**Densities of states near the Fermi level of crystals that contain niobium**

The 12 crystals that contain niobium in this table are compared by densities of states near the Fermi level. The calculations used WC and were run in Quantum ESPRESSO. The structures used here come from an earlier relaxation with PBEsol. The mean atomic mass follows from the formula of each crystal and therefore does not depend on the calculations.

| crystal | DOS within 0.2 eV of the Fermi level (states/eV per atom) | mean atomic mass (u) |
|---|---|---|
| HfTa2Nb2N5 (I4mm) | 0.356 | 79.62 |
| NbC (rock salt) | 0.361 | 52.46 |
| Ta3NbN2 (P3m1) | 0.385 | 110.63 |
| HfNb4C2N3 (R3m) | 0.390 | 61.62 |
| ZrNb4C2N3 (R3m) | 0.404 | 52.89 |
| TiTaNb2N4 (P4/mmm) | 0.448 | 58.83 |
| ZrNbSi2 (Pmmm) | 0.571 | 60.08 |
| TiNbO4 (I-4m2) | 0.580 | 34.13 |
| Li2NbOsN6 (R-3) | 0.581 | 38.11 |
| TiNbCu3 (I4mm) | 0.609 | 66.28 |
| Li2NbBiSe6 (R-3) | 0.645 | 78.96 |
| NbGaNi2 (P4/mmm) | 0.679 | 70.00 |

Of the crystals listed, NbGaNi2 has the highest density of states near the Fermi level, 0.679 states/eV per atom, and HfTa2Nb2N5 has the lowest, 0.356 states/eV per atom. Knowing the mean atomic mass of a crystal in this table does not allow a useful estimate of its density of states near the Fermi level. The mean density of states near the Fermi level is 0.385 states/eV per atom for the 3 crystals that contain carbon and 0.539 states/eV per atom for all others.